# C-axis Drude plasma energy and elastic constant C44 of selected crystals of three elements

Here are c-axis Drude plasma energy and elastic constant C44 of 6 crystals of three elements. Every number comes from a PBEsol calculation in GPAW.

| crystal | c-axis Drude plasma energy (eV) | C44 (GPa) |
|---|---|---|
| W2MoC3 (P-6m2) | 3.378 | 305.6 |
| TiVGe2 (P4/mmm) | 3.461 | 5.1 |
| Ta2IrW (P4/mmm) | 5.018 | 101.0 |
| ZrVC2 (P4/mmm) | 5.394 | 162.8 |
| Ta2CuW (P4/mmm) | 5.426 | 69.7 |
| ZrTaC2 (P4/mmm) | 6.548 | 186.0 |

The elastic constant C44 of W2MoC3 is the highest in the set (305.6 GPa), and that of TiVGe2 is the lowest (5.1 GPa). In this set, elastic constant C44 does not follow c-axis Drude plasma energy in any clear way. Splitting the table, the 3 crystals that contain carbon average 218.1 GPa in elastic constant C44, against 58.6 GPa for all others.